## Density and elastic constant C11 for a set of crystals of space group I4mm

For 10 crystals of space group I4mm, the table gives the density and elastic constant C11 as calculated with PET-OMat-S in UPET 0.3.1. The mean atomic mass comes from the formula alone, not from the calculations.

| crystal | density (g/cm³) | C11 (GPa) | mean atomic mass (u) |
|---|---|---|---|
| FeCoPt | 13.214 | 266.50 | 103 |
| CoCu3Ag | 9.226 | 212.36 | 71 |
| GdCo2GeSn | 8.596 | 147.83 | 93 |
| EuGaNi2Si | 7.357 | 140.39 | 73 |
| AlNiCu | 6.850 | 159.54 | 50 |
| Al3NiRu | 6.000 | 249.64 | 48 |
| BaNi2SiGe | 5.902 | 115.53 | 71 |
| BaZn3Ga | 5.882 | 80.02 | 81 |
| SrZn3Ga | 5.620 | 78.57 | 71 |
| CaZn3Ga | 5.217 | 79.62 | 61 |

A higher elastic constant C11 generally goes with a higher density. Al3NiRu and GdCo2GeSn run against this tendency. Al3NiRu has the higher elastic constant C11, 249.64 GPa against 147.83 GPa, but its density, 6.000 g/cm³, is lower than the 8.596 g/cm³ of GdCo2GeSn. The highest elastic constant C11 belongs to FeCoPt (266.50 GPa), the lowest elastic constant C11 to SrZn3Ga (78.57 GPa).